## Computed volume per atom, density and density of states near the Fermi level, crystals that contain aluminium

Calculated volume per atom, density and density of states near the Fermi level for 8 crystals that contain aluminium are tabulated here. Method: PBEsol, program: GPAW. Only the mean atomic mass is not computed here. It is derived from the formula.

```
crystal           mean atomic mass (u)  volume per atom (Å³)  density (g/cm³)  DOS within 0.2 eV of the Fermi level (states/eV per atom)
TaAlC2 (P3m1)                    57.99                11.817              8.1                                                       0.13
TaAlRu2 (P4/mmm)                102.52                14.407             11.8                                                       0.23
SrAl2Ga2 (C2/m)                  56.21                21.381              4.4                                                       0.25
Zn3Al2Pt3 (R3m)                 104.42                15.872             10.9                                                       0.29
AlCu2Pt (P-3m1)                  87.29                13.344             10.9                                                       0.42
TaAl2Pt (Pmc2_1)                107.50                15.644             11.4                                                       0.50
MgZrAlRu (F-43m)                 60.90                16.767              6.0                                                       0.74
Ti2AlCu (P2_1/m)                 46.57                14.920              5.2                                                       0.74
```

The density spans 4.4 g/cm³ (SrAl2Ga2) to 11.8 g/cm³ (TaAlRu2). Crystals with a higher mean atomic mass mostly have a higher density. The comparison between SrAl2Ga2 and Ti2AlCu breaks the pattern. The mean atomic mass is 56.21 u for SrAl2Ga2 and 46.57 u for Ti2AlCu, but the density of SrAl2Ga2, 4.4 g/cm³, is lower than the 5.2 g/cm³ found for Ti2AlCu. Density equals mean atomic mass over volume per atom. SrAl2Ga2 has heavier atoms than Ti2AlCu, but they take up 21.381 Å³ against 14.920 Å³, and that is why SrAl2Ga2 ends up less dense. Mean density: 11.1 g/cm³ for the 3 crystals that contain platinum, 7.1 g/cm³ for the rest.